# Change in volume per atom and distance to the site's neighbours of point defects in crystals that contain niobium

The table below lists the change in volume per atom and distance to the site's neighbours of 8 point defects in crystals that contain niobium, as calculated with PET-OMat-S+D3(BJ) in UPET.

| crystal | crystal structure | defect | change in volume (%) | mean distance to neighbours (Å) |
|---|---|---|---|---|
| YNbSi2O8 | I-4 | In-doped, cell of 24 atoms | 6.23 | 2.05 |
| NbS3 | P-1 | 12.5% Zr | 0.77 | 2.61 |
| NbCl4 | C2/m | Br-doped, cell of 30 atoms | 0.72 | 2.68 |
| TaNbAsP | Pc | Hf-doped, cell of 32 atoms | 0.64 | 2.60 |
| NbSeSBr2 | C2/m | As-doped, cell of 30 atoms | 0.42 | 2.32 |
| Ta2Nb2AsP3 | C2 | Se-doped, cell of 32 atoms | -0.05 | 2.58 |
| YNbO4 | P2/c | Mo-doped, cell of 24 atoms | -0.35 | 1.91 |
| TaNbSb2 | Imm2 | 10% Se | -1.75 | 2.67 |

The distance to the site's neighbours ranges from 1.91 Å for Mo-doped YNbO4 to 2.68 Å for Br-doped NbCl4. For this set of crystals, knowing the distance to the site's neighbours gives little indication of the change in volume per atom.